**Calculated transverse speed of sound, band gap and longitudinal speed of sound for crystals that contain zinc**

Here are 8 crystals that contain zinc with their transverse speed of sound, band gap and longitudinal speed of sound. These values come from r2SCAN calculations run in the unnamed code.

\begin{tabular}{lrrrr}
\hline
crystal & structure & transverse speed of sound (km/s) & band gap (eV) & longitudinal speed of sound (km/s) \\
\hline
Zn2GaPN4 & I-4 & 4.4 & 2.867 & 7.847 \\
ZnO & wurtzite & 2.7 & 1.238 & 6.002 \\
Cu2ZnSnS4 & I-42m & 2.6 & 0.335 & 5.104 \\
Zn2CdO3 & Cmc2\_1 & 2.3 & 0.682 & 5.360 \\
ZnCuAgSnS4 & I-4 & 2.3 & 0.336 & 4.645 \\
ZnCdO2 & Cm & 2.1 & 0.479 & 5.075 \\
ZnAg2SnS4 & I-42m & 1.9 & 0.671 & 4.237 \\
ZnCd5O6 & P31m & 1.7 & 0.234 & 4.609 \\
\hline
\end{tabular}

Of all the entries, ZnAg2SnS4 has the lowest longitudinal speed of sound (4.237 km/s), while Zn2GaPN4 has the highest (7.847 km/s). Looking down the columns, crystals with a higher transverse speed of sound usually also show a higher longitudinal speed of sound.

Compare Cu2ZnSnS4 with Zn2CdO3. Although Cu2ZnSnS4 has the higher transverse speed of sound, 2.6 km/s against 2.3 km/s, its longitudinal speed of sound of 5.104 km/s is lower than that of Zn2CdO3, 5.360 km/s. If you take the 3 entries that contain sulfur, their longitudinal speed of sound averages 4.662 km/s. For the others the average is 5.779 km/s.